## Longitudinal speed of sound, density of states near the Fermi level and volume per atom of crystals with the Heusler structure

Values of longitudinal speed of sound, density of states near the Fermi level and volume per atom are given for 12 crystals with the Heusler structure. All were obtained from r2SCAN calculations performed with the unnamed plane-wave code.

| crystal | longitudinal speed of sound (km/s) | DOS within 0.2 eV of the Fermi level (states/eV per atom) | volume per atom (Å³) |
|---|---|---|---|
| Ac2ZnPb | 2.7 | 0.853 | 33.3 |
| Ac2ZnSn | 2.9 | 0.777 | 32.4 |
| Ac2ZnGe | 3.1 | 0.766 | 29.6 |
| TiNbMo2 | 5.4 | 1.099 | 16.2 |
| Al2CoAg | 5.6 | 0.555 | 13.6 |
| Al2RhRu | 7.0 | 0.254 | 13.2 |
| V2FeW | 6.1 | 0.392 | 13.0 |
| V2FeMo | 7.0 | 0.381 | 12.9 |
| Al2NiRu | 6.8 | 0.378 | 12.5 |
| LiAl2Co | 7.4 | 0.532 | 12.3 |
| GaFeCo2 | 6.2 | 0.402 | 11.4 |
| AlGaCo2 | 6.6 | 0.489 | 11.4 |

The highest and lowest values of the longitudinal speed of sound are those of LiAl2Co (7.4 km/s) and Ac2ZnPb (2.7 km/s). The volume per atom tends to fall as the longitudinal speed of sound rises across the table.

Contrary to this tendency, the volume per atom of Al2RhRu (13.2 Å³) is larger than that of GaFeCo2 (11.4 Å³), even though the longitudinal speed of sound of Al2RhRu (7.0 km/s) is higher than that of GaFeCo2 (6.2 km/s). The 3 crystals that contain actinium have a mean longitudinal speed of sound of 2.9 km/s, the others a mean of 6.5 km/s. Along Ac2ZnGe 3.1 km/s, Ac2ZnSn 2.9 km/s, Ac2ZnPb 2.7 km/s, one element descends its group, and each step lowers the longitudinal speed of sound.